**Computed elastic constant C11 and Poisson's ratio of crystals that contain lithium**

We calculated the elastic constant C11 and Poisson's ratio of 11 crystals that contain lithium with PBE+D3. The calculations were run in CP2K 2026.2, and the results are collected in the table below.

| crystal | C11 (GPa) | Poisson's ratio |
|---|---|---|
| Li2CdCl4 (spinel) | 37.5 | 0.371 |
| LiBr (zinc blende) | 26.3 | 0.370 |
| Li3Zn (Fm-3m) | 25.7 | 0.318 |
| BaLi4Se2I2 (P4/mmm) | 43.7 | 0.313 |
| Li4PbSe2I2 (P4/mmm) | 41.6 | 0.307 |
| CaLi4Se2I2 (P4/mmm) | 40.1 | 0.303 |
| LiAgH2 (R-3m) | 64.5 | 0.292 |
| Li3In (Fm-3m) | 31.8 | 0.250 |
| BaLi2 (P6/mmm) | 18.3 | 0.238 |
| Li3Ga (Fm-3m) | 34.7 | 0.231 |
| Li3Pb (Fm-3m) | 37.2 | 0.216 |

The Poisson's ratio ranges from 0.216 for Li3Pb to 0.371 for Li2CdCl4. For these crystals the elastic constant C11 and the Poisson's ratio appear unrelated, at least in any way that is clear from the table. Although the elastic constant C11 of Li2CdCl4 (37.5 GPa) is close to that of Li3Pb (37.2 GPa), their Poisson's ratios are well apart, at 0.371 and 0.216.